## The minimum direct gaps of crystals that contain aluminium

The table below lists the minimum direct gaps of 10 crystals that contain aluminium, as calculated with LDA in GPAW 26.7.0. The crystal structures had been relaxed beforehand with another method, PBEsol. Unlike the other columns, the mean atomic mass was not calculated but taken from the formula.

| crystal | minimum direct gap (eV) | mean atomic mass (u) |
|---|---|---|
| Al2O3 (R-3) | 5.804 | 20.39 |
| GaAl3N4 (Cm) | 3.597 | 25.84 |
| ZrAl2PbO6 (Imm2) | 3.079 | 44.84 |
| AlInO3 (R3m) | 2.407 | 37.96 |
| AlGa2P3 (P3m1) | 1.712 | 43.23 |
| Al5InN6 (P3m1) | 1.486 | 27.81 |
| NaAlO2 (Fd-3m) | 1.308 | 20.49 |
| AlInAs2 (P-4m2) | 0.509 | 72.91 |
| AlAuTeS (I2_12_12_1) | 0.189 | 95.90 |
| AlIn5As3P3 (P3m1) | 0.171 | 76.56 |

There is a tendency for minimum direct gap and mean atomic mass to run in opposite directions: a larger minimum direct gap generally comes with a lower mean atomic mass. Not every pair fits, however. For ZrAl2PbO6 and NaAlO2 the minimum direct gap is 3.079 eV and 1.308 eV, and the mean atomic mass is 44.84 u and 20.49 u, so the larger minimum direct gap here goes with the higher mean atomic mass.